Listed here are density of states near the Fermi level and work function for 13 films that contain silicon. The values were obtained from calculations with LDA in GPAW. The calculations were performed on structures relaxed in advance with PBEsol.

<table>
<tr><th>crystal</th><th>crystal structure</th><th>film</th><th>DOS within 0.2 eV of the Fermi level (states/eV per atom)</th><th>work function (eV)</th></tr>
<tr><td>BeCo2Si(110)</td><td>Heusler</td><td>5.6 Å</td><td>0.748</td><td>5.328</td></tr>
<tr><td>CoNi3Si2(010)</td><td>P2_1/m</td><td>7.3 Å</td><td>0.698</td><td>5.253</td></tr>
<tr><td>SiC(010)</td><td>Cm</td><td>7.4 Å</td><td>0.361</td><td>5.151</td></tr>
<tr><td>NiPdSi2(010)</td><td>Pmn2_1</td><td>16.1 Å</td><td>0.401</td><td>5.017</td></tr>
<tr><td>W5Si5Ge3C2(100)</td><td>–</td><td>8 Å, C at the surface</td><td>0.467</td><td>4.966</td></tr>
<tr><td>Ni3Si2Ge(100)</td><td>–</td><td>8 Å, Ge at the surface</td><td>0.557</td><td>4.939</td></tr>
<tr><td>NiSi2(111)</td><td>fluorite</td><td>6.2 Å</td><td>0.438</td><td>4.722</td></tr>
<tr><td>Ta3Si2Ge4(001)</td><td>C2</td><td>6.7 Å</td><td>0.881</td><td>4.585</td></tr>
<tr><td>TaSi2(0001)</td><td>P6_422</td><td>6.6 Å</td><td>0.832</td><td>4.426</td></tr>
<tr><td>CaSi2(10-11)</td><td>R-3m</td><td>6.5 Å</td><td>0.413</td><td>4.142</td></tr>
<tr><td>TiSi2(001)</td><td>Fddd</td><td>6.4 Å</td><td>0.886</td><td>4.018</td></tr>
<tr><td>HfTiSi4(110)</td><td>F222</td><td>4.2 Å</td><td>0.445</td><td>3.923</td></tr>
<tr><td>BaSi2(11-20)</td><td>P6/mmm</td><td>16.4 Å</td><td>0.429</td><td>3.295</td></tr>
</table>

- No consistent tendency links the density of states near the Fermi level to the work function among the listed crystals.
- The work function is largest for BeCo2Si(110) and smallest for BaSi2(11-20), with values of 5.328 eV and 3.295 eV respectively.
- A mean work function of 4.983 eV is found for the 4 crystals that contain nickel. For the others, the mean is 4.426 eV.